Band gaps across crystals that contain oxygen

The rows hold 7 crystals that contain oxygen. Their band gaps are calculated values, obtained with HSE03 in the unnamed plane-wave code. The geometries come from an earlier relaxation with PBEsol. The mean atomic mass is not a calculated result. It follows from the formula.

```
crystal,structure,mean atomic mass (u),band gap (eV)
Ce3HfO8,C2/m,60.6,3.36
BaTi2PbO6,P4/mmm,53.6,2.90
Ba8Bi4H2O,I4/mmm,130.2,0.87
Ce3ZrO8,C2/m,53.3,3.40
Ce3TiO8,C2/m,49.7,3.12
ZrTiO4,C2/m,33.8,4.78
Ba8As4H2O,I4/mmm,94.4,1.04
```

ZrTiO4 has the largest band gap in the table, 4.78 eV. Ba8Bi4H2O has the smallest band gap, 0.87 eV. Crystals with a larger band gap tend to have a lower mean atomic mass. One exception is Ce3HfO8. Its band gap is larger than that of BaTi2PbO6, 3.36 eV against 2.90 eV. Yet its mean atomic mass is higher, 60.6 u against 53.6 u.